The table below lists the transverse speed of sound and lattice parameter c of 10 crystals of space group R-3c that contain oxygen, all calculated with PBE in the unnamed plane-wave code.

| crystal | transverse speed of sound (km/s) | c (Å) |
|---|---|---|
| Rh2O3 | 3.58 | 14.023 |
| Y2O3 | 3.53 | 15.193 |
| ScBO3 | 4.84 | 15.466 |
| Sr3LiSbO6 | 3.03 | 11.318 |
| VBO3 | 4.84 | 14.660 |
| CdCO3 | 2.58 | 16.639 |
| GaBO3 | 4.54 | 14.427 |
| Sr3LiNbO6 | 3.12 | 11.254 |
| Sc2O3 | 4.61 | 14.327 |
| AlBO3 | 6.21 | 13.921 |

In this table, the transverse speed of sound and the lattice parameter c show no clear relation to each other. At the top of the range, the lattice parameter c of CdCO3 is largest, at 16.639 Å. At the bottom sits Sr3LiNbO6, with 11.254 Å.